The table below lists the density, volume per atom and bulk modulus of 10 crystals that contain lithium. I calculated all values with PET-OMat-S+D3(BJ) in UPET.

```
crystal           structure  density (g/cm³)  volume per atom (Å³)  bulk modulus (GPa)
LiMg6InO8            P4/mmm            4.193                 9.792                 154
Li2ZrSO6                 R3            4.208                 9.201                 154
Li2ZrSeO6                R3            4.660                 9.981                 140
LiZnN          half-Heusler            5.019                 9.521                 126
LiAl5S8               F-43m            2.699                17.505                  84
LiGa2AgS4             I-42m            3.933                20.184                  60
Li3NbO4                Pnma            3.219                11.460                  57
CaLiH3     cubic perovskite            1.863                 8.922                  52
SrLiTiH6              F-43m            2.276                12.037                  37
LiAlI4               I4_1md            4.130                36.288                  11
```

As a tendency, the bulk modulus and the density rise together in this table. LiAl5S8 and LiAlI4 go against this: with 84 GPa against 11 GPa, LiAl5S8 has the higher bulk modulus, while its density (2.699 g/cm³) is lower than that of LiAlI4 (4.130 g/cm³). A further exception is LiMg6InO8. Its bulk modulus is higher than that of LiZnN (154 GPa against 126 GPa), yet its density is lower (4.193 g/cm³ against 5.019 g/cm³).